For this report I calculated the density and band gap of 14 crystals that contain iodine, using LDA in SIESTA, and the results are gathered in the table below. The mean atomic mass was not calculated but simply worked out from each formula.

```
crystal	mean atomic mass (u)	density (g/cm³)	band gap (eV)
Hg2AsI (R3m)	151	7.8	0.000
CdHg3I8 (Pmm2)	144	6.3	1.300
Cu5AuI6 (P3m1)	106	6.6	1.054
Cs2NiAsI (Ima2)	105	5.1	0.000
ZrHfP2I2 (Pm)	98	6.4	1.300
CuI (rock salt)	95	7.3	0.000
Ti2AlPd3I2 (I-4m2)	87	7.2	0.000
Ca4SiI4 (P-43m)	77	3.2	0.525
Cu2ICl (P-4m2)	72	5.5	1.148
Ca4SiI3Br (P-43m)	72	3.2	0.603
MgSnI2O2 (Pmm2)	71	5.6	0.000
Ca2AsI (P3m1)	70	3.7	1.885
LiI (rock salt)	67	4.5	4.293
Ca4SiI2Br2 (P-42m)	67	3.1	0.341
```

Broadly speaking, the density and the mean atomic mass rise together, though there are some exceptions. CuI and CdHg3I8 are a case where the tendency fails, since CuI has the higher density (7.3 g/cm³ compared with 6.3 g/cm³) but a mean atomic mass that is lower (95 u compared with 144 u). Although the atoms of CdHg3I8 are heavier, it is the less dense of the two because they take up more room, with a volume per atom of 37.97 Å³ compared with 21.65 Å³ for CuI. Density is the mean atomic mass divided by the volume per atom, so this fully accounts for the difference. Another case that does not fit is Ti2AlPd3I2 against Cs2NiAsI. Although Ti2AlPd3I2 has the higher density, at 7.2 g/cm³ rather than 5.1 g/cm³, its mean atomic mass of 87 u is lower than the 105 u calculated for Cs2NiAsI. It may seem surprising that Cs2NiAsI is less dense than Ti2AlPd3I2 when its atoms are heavier. The explanation is that they take up more room, 34.17 Å³ per atom compared with 19.97 Å³, and since density is mean atomic mass over volume per atom, this is enough to give Cs2NiAsI the lower density. CdHg3I8 and ZrHfP2I2 have almost the same density (6.3 g/cm³ and 6.4 g/cm³), but their mean atomic mass differs clearly, at 144 u and 98 u. The mean density is 3.3 g/cm³ for the 4 crystals that contain calcium and 6.2 g/cm³ for all the others. With LDA, calculated band gaps tend to be smaller than the measured values. These results do not show whether all of the crystals can be made in practice, and some of them have only been proposed on paper.